# Crystals of four elements compared by formation energy, mean nearest-neighbour distance and density

Calculations with PBE, run in GPAW, supplied the formation energy, mean nearest-neighbour distance and density of the 10 crystals of four elements collected in the table below. The mean atomic mass does not come from the calculations at all but simply from the composition in the formula.

| crystal | structure | mean atomic mass (u) | formation energy (eV/atom) | mean nearest-neighbour distance (Å) | density (g/cm³) |
|---|---|---|---|---|---|
| TiTaSiGe | Pmmm | 82.38 | -0.3318 | 2.6031 | 8.57 |
| KCuWN2 | P-4m2 | 62.90 | 0.1608 | 2.2201 | 6.11 |
| SiGe2SnO8 | Immm | 35.00 | -1.7772 | 1.8671 | 5.78 |
| MgPbSeS | P4/mmm | 85.63 | -0.7724 | 2.8659 | 5.75 |
| Nb2InAsS4 | P-3m1 | 62.97 | -0.8046 | 2.5335 | 5.14 |
| InCuSeS | R3m | 72.35 | -0.4190 | 2.4449 | 5.11 |
| BaFeSnTe4 | I-4 | 117.47 | -0.4561 | 2.7805 | 5.09 |
| Sr3ZrTi2O9 | P4/mmm | 39.59 | -3.1495 | 2.1444 | 5.04 |
| AlIn2SbAs2 | P3m1 | 88.04 | -0.2225 | 2.6153 | 4.95 |
| Ca2ZrTiO6 | P4/mmm | 31.52 | -3.0781 | 2.1261 | 4.04 |

As a rule, crystals with a higher mean atomic mass here also have a larger mean nearest-neighbour distance, though the pattern is not without exceptions. The comparison between SiGe2SnO8 and Ca2ZrTiO6 breaks the pattern. The mean atomic mass is 35.00 u for SiGe2SnO8 and 31.52 u for Ca2ZrTiO6, but the mean nearest-neighbour distance of SiGe2SnO8, 1.8671 Å, is smaller than the 2.1261 Å found for Ca2ZrTiO6.